I calculated the Poisson's ratio and refractive index of 6 crystals of space group Cmcm that contain oxygen with PBEsol. The program used was VASP. The results are collected in the table.

| crystal | Poisson's ratio | long-wavelength refractive index |
|---|---|---|
| VAlO4 | 0.24 | 2.035 |
| VGaO4 | 0.26 | 2.108 |
| VInO4 | 0.28 | 2.034 |
| BaSr2O3 | 0.29 | 2.068 |
| CdSO4 | 0.30 | 1.785 |
| CsAgO | 0.41 | 1.944 |

VGaO4 has a refractive index of 2.108. This is the highest refractive index in the table. CdSO4 has the lowest refractive index, at 1.785. Most crystals with a higher Poisson's ratio show a lower refractive index. This does not have to hold for every pair. The trend does not hold for VGaO4 and VAlO4. VGaO4 has a Poisson's ratio of 0.26, while VAlO4 has 0.24. However, VGaO4 has a refractive index of 2.108, which is higher than the 2.035 of VAlO4. In the series VAlO4 2.035, VGaO4 2.108, VInO4 2.034, one element is replaced by the next one down its group. The refractive index rises at some steps and falls at others.